# The maximum zone-centre phonon frequency without LO shift, volume per atom and minimum optical phonon frequency of crystals of space group Pm-3m from calculation

Collected below are the maximum zone-centre phonon frequency without LO shift, volume per atom and minimum optical phonon frequency of 9 crystals of space group Pm-3m, obtained from PBEsol calculations carried out with GPAW.

```
crystal	max. phonon at Γ, no LO shift (cm⁻¹)	volume per atom (Å³)	min. optical phonon at Γ (cm⁻¹)
Sc3InN	494	17.2	153.7
Sc3HfN4	543	11.1	202.7
CdNi3C	558	11.0	125.7
Re3SnC	620	13.9	-123.5
Ti3TlC	657	14.9	143.9
Ti3InC	667	14.8	168.8
LaB6	1288	10.1	186.3
CaB6	1289	10.1	122.4
YB6	1370	9.7	105.5
```

- The table shows a general tendency for the volume per atom to decrease with increasing maximum zone-centre phonon frequency without LO shift, even if individual crystals depart from it.
- Counter to this trend, the maximum zone-centre phonon frequency without LO shift of Ti3TlC (657 cm⁻¹) is higher than that of Sc3HfN4 (543 cm⁻¹), and yet the volume per atom of Ti3TlC (14.9 Å³) is larger than that of Sc3HfN4 (11.1 Å³).
- The volume per atom ranges from 9.7 Å³ for YB6 to 17.2 Å³ for Sc3InN.
- Splitting the table, one finds a mean volume per atom of 10.0 Å³ among the 3 crystals that contain boron and of 13.8 Å³ among the others.

In the table of phonon frequencies, a negative entry denotes an imaginary frequency. Such a mode indicates that the structure is not stable in the form considered here.